This table holds calculated band gap, ionisation energy and electron affinity for 8 films with (100) faces that contain germanium. The calculations were done in CP2K at the PBE level.

```
crystal,crystal structure,film,band gap (eV),ionisation energy (eV),electron affinity (eV)
GeO2(100),rutile,6.6 Å,1.990,8.37,6.382
SiGeO4(100),C2,4.2 Å,4.123,8.11,3.990
GeSnO4(100),Cmmm,9.8 Å,0.394,7.90,7.504
ZnGeN2(100),Pna2_1,11.0 Å,0.998,5.49,4.496
Si2Ge(100),I-4m2,"3.9 Å, H-capped",2.106,5.07,2.967
SiGe2(100),C2/m,"6.0 Å, H-capped",1.461,4.61,3.150
Si5Ge(100),Imm2,"7.8 Å, H-capped",1.257,4.58,3.324
SiGe(100),Pmma,"9.9 Å, H-capped",1.121,4.25,3.133
```

Of the crystals in the table, GeSnO4(100) has the largest electron affinity (7.504 eV) and Si2Ge(100) the smallest (2.967 eV). There is a tendency for the ionisation energy to be higher when the electron affinity is larger. One exception is Si5Ge(100). Its electron affinity is larger than that of Si2Ge(100) (3.324 eV against 2.967 eV), and still its ionisation energy, at 4.58 eV, is lower than that of Si2Ge(100), at 5.07 eV. If we separate the 5 crystals that contain silicon from the rest, their mean electron affinity is 3.313 eV, against 6.127 eV for the rest.